Using VASP 6.6.1 with rSCAN, I obtained the lattice parameter a and band gap of 11 crystals of space group P-3m1 that contain nitrogen, listed in the table below. The column with the mean atomic mass is determined by the formula of each crystal rather than by the calculations.

| crystal | mean atomic mass (u) | a (Å) | band gap (eV) |
|---|---|---|---|
| YGa2N3 | 45 | 3.18 | 1.6 |
| AlGa2N3 | 35 | 2.94 | 2.3 |
| Nb2CN | 53 | 3.03 | 0.0 |
| Sc2GaN3 | 34 | 3.14 | 1.2 |
| Sc2InN3 | 41 | 3.23 | 1.4 |
| YAl2N3 | 31 | 3.08 | 0.9 |
| Sc2AlN3 | 26 | 3.09 | 0.7 |
| Ta2CN | 97 | 3.02 | 0.0 |
| YIn2N3 | 60 | 3.38 | 1.4 |
| YSc2N3 | 37 | 3.28 | 0.3 |
| Y2AlN3 | 41 | 3.29 | 0.9 |

For these crystals, knowing the band gap says little about the lattice parameter a.